For 10 crystals that contain fluorine, the band gaps were calculated with WC using GPAW 26.7.0, and the results are given below. The crystal structures used here had been relaxed beforehand with r2SCAN. The column for the mean atomic mass is derived from the chemical formula of each crystal.

| crystal | structure | mean atomic mass (u) | band gap (eV) |
|---|---|---|---|
| PdF2 | rutile | 48.14 | 0.00 |
| BiOF | R-3m | 81.33 | 2.95 |
| LiCu2F4 | spinel | 30.00 | 0.00 |
| AlAuPt2F12 | P-1 | 52.63 | 1.00 |
| GaH3NF3 | Aem2 | 17.97 | 5.50 |
| Ca3PbF8 | Pm-3m | 39.95 | 4.98 |
| CaFeSbF | P4/nmm | 59.17 | 0.00 |
| BiOF | P4/nmm | 81.33 | 3.13 |
| AlAgPt2F12 | P-1 | 47.06 | 1.45 |
| CuBiF4 | R-3m | 58.09 | 0.81 |

When the crystals are ordered by band gap, the values of the mean atomic mass show no clear trend.